Work function and density of states near the Fermi level of films with (11-20) faces

We calculate the work function and density of states near the Fermi level of 9 films with (11-20) faces with PBEsol, using SIESTA, and collect the results in the table below. We use crystal structures that were previously relaxed with r2SCAN.

<table>
<tr><th>crystal</th><th>crystal structure</th><th>film</th><th>work function (eV)</th><th>DOS within 0.2 eV of the Fermi level (states/eV per atom)</th></tr>
<tr><td>La2CoCuO6(11-20)</td><td>R-3</td><td>10.9 Å</td><td>5.20</td><td>0.69</td></tr>
<tr><td>PtRu(11-20)</td><td>WC type</td><td>9.6 Å</td><td>4.76</td><td>1.49</td></tr>
<tr><td>BaRu2O6(11-20)</td><td>P-31m</td><td>10.6 Å</td><td>4.83</td><td>0.54</td></tr>
<tr><td>Mo2O3(11-20)</td><td>R-3c</td><td>9.3 Å</td><td>4.00</td><td>0.27</td></tr>
<tr><td>Ti2CN(11-20)</td><td>R-3m</td><td>7.5 Å</td><td>3.38</td><td>0.34</td></tr>
<tr><td>CaSi2(11-20)</td><td>R-3m</td><td>5.8 Å</td><td>3.37</td><td>0.48</td></tr>
<tr><td>Nb2PC(11-20)</td><td>P6_3/mmc</td><td>4.9 Å</td><td>4.12</td><td>0.54</td></tr>
<tr><td>BaHfAs2(11-20)</td><td>R-3m</td><td>10.0 Å</td><td>3.07</td><td>0.26</td></tr>
<tr><td>VGe2(11-20)</td><td>P6_222</td><td>6.3 Å</td><td>4.08</td><td>0.63</td></tr>
</table>

The work function mostly increases along with the density of states near the Fermi level: a higher density of states near the Fermi level usually comes with a larger work function. Compared with Mo2O3(11-20), CaSi2(11-20) has a higher density of states near the Fermi level (0.48 states/eV per atom against 0.27 states/eV per atom) but a smaller work function (3.37 eV against 4.00 eV), contrary to the trend. The largest work function belongs to La2CoCuO6(11-20), with 5.20 eV. At the other end, the work function of BaHfAs2(11-20) is smallest, with 3.07 eV.